# A table of surface energy, net spin moment per atom and mean nearest-neighbour distance for films that contain nickel

I calculated the surface energy, net spin moment per atom and mean nearest-neighbour distance of 15 films that contain nickel with PBEsol. The program used was the unnamed code. The results are collected in the table.

| crystal | crystal structure | film | surface energy (J/m²) | net moment per atom (μB) | mean nearest-neighbour distance (Å) |
|---|---|---|---|---|---|
| Fe2Co4Ni(100) | C2/m | 5.0 Å | 2.94 | 1.847 | 2.386 |
| FeCo8Ni3(10-10) | P-31m | 11.1 Å | 2.90 | 1.488 | 2.393 |
| CrNi3(100) | I4/mmm | 3.5 Å | 2.85 | 0.616 | 2.374 |
| MnNi3(311) | Cu3Au type | 5.3 Å | 2.84 | 1.350 | 2.397 |
| FeCoNi(010) | Imm2 | 5.3 Å | 2.82 | 1.757 | 2.433 |
| FeNi2(110) | I4/mmm | 7.0 Å | 2.72 | 1.342 | 2.422 |
| Fe2Co3Ni(110) | Pmm2 | 8.1 Å | 2.49 | 1.805 | 2.411 |
| FeNi3(111) | Cu3Au type | 6.0 Å | 2.41 | 1.220 | 2.436 |
| FeNi(100) | C2/m | 12.2 Å | 2.33 | 1.634 | 2.440 |
| NiCu2Pt(010) | Cm | 5.3 Å | 2.20 | 0.172 | 2.448 |
| CoNiPd(11-20) | P3m1 | 5.2 Å | 2.19 | 0.976 | 2.385 |
| Ni3Cu(111) | Cu3Au type | 10.1 Å | 2.16 | 0.380 | 2.437 |
| ScMnNi2P2(010) | Pmc2_1 | 20.6 Å | 1.93 | 0.517 | 2.320 |
| Na2LiNi3O6(001) | P-1 | 18.6 Å | 0.54 | 0.250 | 1.956 |
| CsNiCl3(11-20) | P6_3/mmc | 7.1 Å | 0.17 | 0.400 | 2.554 |

In most cases, a higher surface energy goes with a larger net spin moment per atom. Comparing CrNi3(100) and FeNi(100) shows an exception. The surface energy is higher for CrNi3(100) (2.85 J/m²) than for FeNi(100) (2.33 J/m²). The net spin moment per atom, however, is smaller for CrNi3(100) (0.616 μB) than for FeNi(100) (1.634 μB). Likewise, FeCo8Ni3(10-10) and Fe2Co3Ni(110) go against the tendency. The surface energy is higher for FeCo8Ni3(10-10) (2.90 J/m²) than for Fe2Co3Ni(110) (2.49 J/m²). The net spin moment per atom of FeCo8Ni3(10-10) (1.488 μB) is nevertheless smaller than that of Fe2Co3Ni(110) (1.805 μB). The table spans values of the net spin moment per atom from 0.172 μB to 1.847 μB. The top value is found for Fe2Co4Ni(100). The bottom value is found for NiCu2Pt(010). The mean net spin moment per atom differs between two groups. It is 1.585 μB for the 7 crystals that contain iron. It is 0.583 μB for the others. In surface energy, CrNi3(100) and FeCoNi(010) are very close, at 2.85 J/m² and 2.82 J/m². In net spin moment per atom, they are far apart, at 0.616 μB and 1.757 μB.